The table lists 14 crystals that contain tellurium with their effective electron mass, minimum direct gap and formation energy. All values were calculated with AM05 in SIESTA 5.4.2.

```
crystal      structure  electron mass (mₑ)  minimum direct gap (eV)  formation energy (eV/atom)
CaTe         rock salt                 0.3                     2.75                      −1.678
Mg3Te2Se         P-3m1                 0.2                     1.45                      −0.954
MgPbTeSe           R3m                 0.2                     1.06                      −0.745
CaIn2Te4           I-4                 0.3                     1.52                      −0.601
NaLiHgTe2        P-4m2                 0.1                     0.46                      −0.578
NaAlCd2Te4       I-42m                 0.1                     1.27                      −0.470
LiAl2AgTe4         I-4                 0.2                     1.89                      −0.458
Pb5Te4S         I4/mmm                 0.2                     0.45                      −0.417
ZnCd3Te3Se         R3m                 0.1                     0.53                      −0.335
BeCd3Te2Se2       P3m1                 0.1                     0.59                      −0.307
AlCd2AgTe4       I-42m                 0.1                     0.98                      −0.274
AlCd2CuTe4       I-42m                 0.1                     0.91                      −0.248
AlCd2AuTe4       I-42m                 0.1                     0.49                      −0.214
ZnPbTe2            R3m                 0.4                     1.53                      −0.180
```

Of all crystals here, CaTe has the largest minimum direct gap. Its value is 2.75 eV. The smallest minimum direct gap belongs to Pb5Te4S, with 0.45 eV. The effective electron mass and the minimum direct gap tend to rise together. A larger effective electron mass usually comes with a larger minimum direct gap. Among the departures from this tendency is Pb5Te4S. Its effective electron mass of 0.2 mₑ exceeds the 0.1 mₑ of NaAlCd2Te4, whereas its minimum direct gap (0.45 eV) is smaller than the 1.27 eV found for NaAlCd2Te4. Split the table in two. The 6 crystals that contain cadmium have a mean minimum direct gap of 0.80 eV. The remaining ones average 1.39 eV.